Table of density and volume per atom for crystals of three elements

We calculated the density and volume per atom of 16 crystals of three elements. The method was AM05, and the program was Quantum ESPRESSO.

```
crystal          structure  density (g/cm³)  volume per atom (Å³)
SrPbO3                Imma              7.6                  14.9
Li4SO               P4/mmm              1.8                  11.6
LaAl2Ge2             P-3m1              5.1                  22.0
Rb2PtGe2             P-3m1              4.0                  42.2
KZnF3     cubic perovskite              3.9                  13.6
GaB2P3                Imm2              3.6                  14.0
CsPbCl3   cubic perovskite              4.1                  36.4
In2AsP                P3m1              5.2                  26.9
HfSiC2               P-4m2              7.4                  13.0
Rb2PtC2              P-3m1              4.9                  26.4
Rb2PtSi2             P-3m1              3.4                  40.9
ScAl3N4              P-43m              3.3                  11.4
MgCdTe2              P-4m2              4.7                  34.3
LaAlO3                P3m1              5.4                  13.2
CdZnS2                P3m1              4.6                  22.1
Hg3S2Cl2             I2_13              6.6                  26.5
```

- For these crystals, the density and the volume per atom do not seem to be related.
- The density of a crystal follows from two numbers. One is the mean atomic mass in u. The other is the volume per atom in Å³. Their ratio, times 1.6605, is the density in g/cm³.
- The density shows no steady trend along Rb2PtC2 4.9 g/cm³, Rb2PtSi2 3.4 g/cm³, Rb2PtGe2 4.0 g/cm³, even though only one element changes down a group.
- The density is highest for SrPbO3 (7.6 g/cm³) and lowest for Li4SO (1.8 g/cm³).